## Comparing mean nearest-neighbour distance, density and formation energy across crystals that contain aluminium

We use GPAW 26.7.0 with PBEsol to calculate the mean nearest-neighbour distance, density and formation energy of 8 crystals that contain aluminium. The table shows the results.

| crystal | structure | mean nearest-neighbour distance (Å) | density (g/cm³) | formation energy (eV/atom) |
|---|---|---|---|---|
| AlIn3Au2 | Cmmm | 2.708 | 9.72 | -0.2817 |
| Al2Cu2Au3Pd2 | P3m1 | 2.577 | 12.25 | -0.3690 |
| ScAl3Ni2 | P-3m1 | 2.534 | 4.72 | -0.5350 |
| Al8NiCuIr2 | C222 | 2.526 | 6.69 | -0.4810 |
| Al4CuIr | Pmmn | 2.507 | 6.15 | -0.4131 |
| AlNiCu2 | Heusler | 2.477 | 7.55 | -0.2246 |
| Al2WB2 | Imm2 | 2.033 | 6.93 | 0.1227 |
| ScAl2F9 | P4/mmm | 1.853 | 2.77 | -3.6037 |

Most crystals follow one pattern here: the higher the density, the higher the formation energy. Al2Cu2Au3Pd2 does not follow this trend. Its density is higher than that of Al2WB2 (12.25 g/cm³ against 6.93 g/cm³), but its formation energy is lower (-0.3690 eV/atom against 0.1227 eV/atom). At 0.1227 eV/atom, the formation energy of Al2WB2 is the highest formation energy in the table. The lowest formation energy belongs to ScAl2F9, with -3.6037 eV/atom.